**Crystals of space group P3m1: lattice parameter a and density**

Here we have calculated the lattice parameter a and density for 9 crystals of space group P3m1, using PBE+D3(BJ) as the method and GPAW 26.7.0 as the program, and collected the results in a table. The values of mean atomic mass are not outcomes of the calculations but follow from the formula of each crystal.

```
crystal	mean atomic mass (u)	a (Å)	density (g/cm³)
Al2AsP	40.0	3.924	3.083
Pd2Te2SeS	96.5	3.858	7.803
ZrSn2Te3SeS2	94.9	3.850	5.932
Sn3Te2S4	82.2	3.775	5.480
ReW3Se6S2	106.3	3.229	9.304
Re2TeS3	99.4	3.218	8.919
Re4TeSe5S2	111.0	3.195	9.800
WAsBr	112.9	3.195	9.646
W2SeS3	90.5	3.183	8.365
```

The density and the lattice parameter a generally move in opposite directions here: where the density is higher, the lattice parameter a is usually smaller. We should not expect the rule to hold for every pair. For Pd2Te2SeS and Sn3Te2S4, the density values are 7.803 g/cm³ and 5.480 g/cm³, so Pd2Te2SeS has the higher one, but the lattice parameter a values are 3.858 Å and 3.775 Å, and the lattice parameter a of Pd2Te2SeS is larger. Another case worth looking at is ReW3Se6S2, whose density of 9.304 g/cm³ is higher than the 8.365 g/cm³ of W2SeS3, while its lattice parameter a of 3.229 Å is nevertheless larger than the 3.183 Å we find for W2SeS3. If we sort the table by lattice parameter a, Al2AsP comes out on top with 3.924 Å, and W2SeS3 sits at the bottom with 3.183 Å. Averaged over the 3 crystals that contain tungsten, the lattice parameter a is 3.202 Å. For all the other crystals, the average is 3.637 Å.